## Elastic constant C13, formation energy and elastic constant C44, calculated for crystals that contain phosphorus

Calculated with r2SCAN in GPAW, the elastic constant C13, formation energy and elastic constant C44 of 10 crystals that contain phosphorus are listed here.

| crystal | structure | C13 (GPa) | formation energy (eV/atom) | C44 (GPa) |
|---|---|---|---|---|
| TaP | WC type | 156.83 | −1.0236 | 200 |
| NbP | I4_1md | 126.60 | −1.1145 | 108 |
| GaBP2 | P-4m2 | 74.17 | −0.2522 | 95 |
| MgSiP2 | I-42d | 65.92 | −0.5280 | 56 |
| Al3As2P | I-4m2 | 60.97 | −0.6688 | 61 |
| ZnGeP2 | I-42d | 60.71 | −0.2979 | 72 |
| CdGeP2 | I-42d | 58.92 | −0.1732 | 53 |
| Ga2BP3 | P3m1 | 51.27 | −0.2584 | 62 |
| In3SbP2 | P3m1 | 32.52 | −0.2868 | 25 |
| KSnP | P6_3mc | 16.21 | −0.4595 | 18 |

Broadly, elastic constant C13 rises with elastic constant C44. The tendency fails for ZnGeP2 and MgSiP2: elastic constant C44 72 GPa against 56 GPa, elastic constant C13 60.71 GPa against 65.92 GPa. The crystal with the higher elastic constant C44, ZnGeP2, has the lower elastic constant C13. TaP has the highest elastic constant C44 in the table, 200 GPa. The lowest belongs to KSnP, with 18 GPa.